The table below lists the bulk modulus, volume per atom and shear modulus of 8 crystals that contain aluminium, calculated with PET-OMAD-S+D3(BJ) in UPET 0.3.1.

```
crystal             bulk modulus (GPa)  volume per atom (Å³)  shear modulus (GPa)
AlIn3Sb2As2 (Fmm2)                53.6                 28.85                   23
Al5Ga2In3As10 (Pm)                66.8                 23.64                   31
GaAlAs2 (P-4m2)                   70.8                 22.14                   37
Al4As3P (Amm2)                    77.1                 21.64                   37
AlB3Sb2As2 (Cmm2)                 96.2                 17.61                   60
YSc2AlN4 (Cmme)                  204.2                 11.15                  153
Sc2Al3GaN6 (Amm2)                235.3                  9.33                  177
AlN (NiAs type)                  259.6                  8.30                  204
```

Ordering the crystals by volume per atom gives exactly the reverse of their order by bulk modulus, without exception. Start with the extremes: the volume per atom is largest for AlIn3Sb2As2, at 28.85 Å³, and smallest for AlN, at 8.30 Å³. Take the 3 crystals that contain nitrogen. Their mean volume per atom is 9.59 Å³, against 22.78 Å³ for the others.